### Computed band gap and electron affinity of films that contain zinc

We calculated band gap and electron affinity for 9 films that contain zinc. The runs used LDA in GPAW. Results are in the table. Geometry relaxation was done with a different method, PBE, before these calculations.

| crystal | crystal structure | film | band gap (eV) | electron affinity (eV) |
|---|---|---|---|---|
| ZnS(10-10) | wurtzite | 13.3 Å | 2.01 | 4.29 |
| ZnSe(110) | zinc blende | 14.2 Å | 1.39 | 4.52 |
| MgZnSeS(11-20) | P3m1 | 12.1 Å | 2.13 | 4.10 |
| Na2ZnSnSb2(100) | – | 9 Å, Sn at the surface | 0.19 | 3.72 |
| MgZnO2(10-10) | R-3m | 5.3 Å | 0.92 | 4.34 |
| MgZnSe2(10-10) | P6_3mc | 3.6 Å | 2.42 | 3.84 |
| ZnGeP2(110) | I-42d | 3.9 Å | 1.27 | 4.65 |
| Zn2CdSe2S(010) | Cm | 6.1 Å | 1.72 | 4.29 |
| Na2MgZnSb2(100) | – | 9 Å, Mg at the surface | 0.27 | 3.40 |

The electron affinity ranges from 3.40 eV for Na2MgZnSb2(100) to 4.65 eV for ZnGeP2(110). Knowing the band gap of a crystal in this table does not help predict its electron affinity. For crystals that contain magnesium (4 of them), the average electron affinity is 3.92 eV. For the others it is 4.29 eV.